## Table of volume per atom, shear modulus and transverse speed of sound for crystals of space group R-3m

I calculated the volume per atom, shear modulus and transverse speed of sound of 11 crystals of space group R-3m with PET-OMAD-S, using UPET 0.3.1, and the values are collected in the table below.

| crystal | volume per atom (Å³) | shear modulus (GPa) | transverse speed of sound (km/s) |
|---|---|---|---|
| AlCuTe2 | 21.7 | 30 | 2.12 |
| CdSn3Se4 | 25.3 | 20 | 1.77 |
| InSbTe2 | 30.5 | 18 | 1.62 |
| Li | 20.2 | 5 | 2.91 |
| AgBiTe2 | 28.2 | 18 | 1.47 |
| GaB12C2 | 7.8 | 181 | 7.56 |
| As | 20.7 | 36 | 2.46 |
| MgGeO2 | 11.2 | 108 | 4.76 |
| Lu2HfB6 | 10.3 | 178 | 4.10 |
| TiTa2B6 | 8.8 | 214 | 4.64 |
| Sc4InN5 | 11.4 | 129 | 4.94 |

- Where the transverse speed of sound is higher, the volume per atom is mostly smaller.
- Sc4InN5 and Lu2HfB6 don't fit the trend. Although Sc4InN5 has the higher transverse speed of sound (4.94 km/s versus 4.10 km/s), its volume per atom is larger: 11.4 Å³ against 10.3 Å³.
- If I take only the 3 crystals that contain boron, the transverse speed of sound averages 5.43 km/s. The others average 2.76 km/s.